The volume per atom, minimum direct gap and density of crystals of two elements as calculated

For 13 crystals of two elements, the following table gives the volume per atom, minimum direct gap and density. These values come from calculations with PBE+D3(BJ), carried out in Quantum ESPRESSO. The mean atomic mass requires no calculation of the crystal at all, since it follows from the formula.

```
crystal  structure  mean atomic mass (u)  volume per atom (Å³)  minimum direct gap (eV)  density (g/cm³)
GaSe           R3m                    74                  24.3                      0.8              5.1
AlSb      wurtzite                    74                  29.0                      1.0              4.3
BiS2          C2/m                    91                  23.2                      1.2              6.5
CuI         P4/nmm                    95                  24.9                      1.5              6.4
As2S3          P-1                    49                  23.6                      1.8              3.5
SnCl4         P2/c                    52                  27.5                      2.3              3.1
CdCl2        P-4m2                    61                  28.7                      2.9              3.5
GeC         P6_3mc                    42                  11.9                      3.2              5.9
ZnCl2       Pna2_1                    45                  24.6                      4.0              3.1
KCl      rock salt                    37                  30.4                      5.3              2.0
SiO2         Fd-3m                    20                  17.2                      5.4              1.9
CO2         P6_222                    15                   8.2                      6.3              3.0
LiF      rock salt                    13                   8.0                      9.4              2.7
```

The two ends of the table in minimum direct gap are LiF, with 9.4 eV, and GaSe, with 0.8 eV, the former having the largest minimum direct gap and the latter the smallest minimum direct gap. Crystals with a higher mean atomic mass tend to have a smaller minimum direct gap, although this is a tendency rather than a strict rule. Compare CuI with GaSe: CuI has the higher mean atomic mass, 95 u against 74 u, while its minimum direct gap of 1.5 eV is larger than the 0.8 eV of GaSe.